### Calculated maximum atomic spin moment and change in volume per atom of point defects in crystals that contain sodium

For 9 point defects in crystals that contain sodium, the maximum atomic spin moment and change in volume per atom were calculated with PBE in GPAW. The values are collected in the following table.

| crystal | crystal structure | defect | max. spin moment of an atom (μB) | change in volume (%) |
|---|---|---|---|---|
| NaF | rock salt | Co-doped, cell of 32 atoms | 1.85 | -0.959 |
| Na2BrF | P4/mmm | O-doped, cell of 32 atoms | 0.48 | -4.506 |
| NaYF4 | R-3m | 6.25% O | 0.46 | 0.626 |
| NaBiCl2F2 | P4mm | S-doped, cell of 24 atoms | 0.40 | 0.206 |
| NaScCl4 | Pbcn | Se-doped, cell of 24 atoms | 0.36 | 1.039 |
| Na4BrCl3 | Immm | 8.33% Se, −0.75% biaxial strain in the (100) plane | 0.34 | 0.868 |
| NaLi2PS4 | I-4 | As-doped, cell of 32 atoms | 0.28 | 1.134 |
| NaS2 | I-42d | P-doped, cell of 24 atoms | 0.22 | 1.423 |
| Cs2Na2PBr | P4mm | 12.5% Pb | 0.10 | 3.479 |

- Of all entries, Co-doped NaF shows the largest maximum atomic spin moment and Cs2Na2PBr with 12.5% Pb the smallest, with values of 1.85 μB and 0.10 μB.
- For most pairs of crystals, the one with the larger maximum atomic spin moment has the smaller change in volume per atom.
- The trend does not hold for Co-doped NaF and O-doped Na2BrF. Although the maximum atomic spin moment of Co-doped NaF is larger, at 1.85 μB compared with 0.48 μB, its change in volume per atom is larger: -0.959 % against -4.506 %.
- The 4 crystals that contain fluorine have a mean maximum atomic spin moment of 0.80 μB, while the others average 0.26 μB.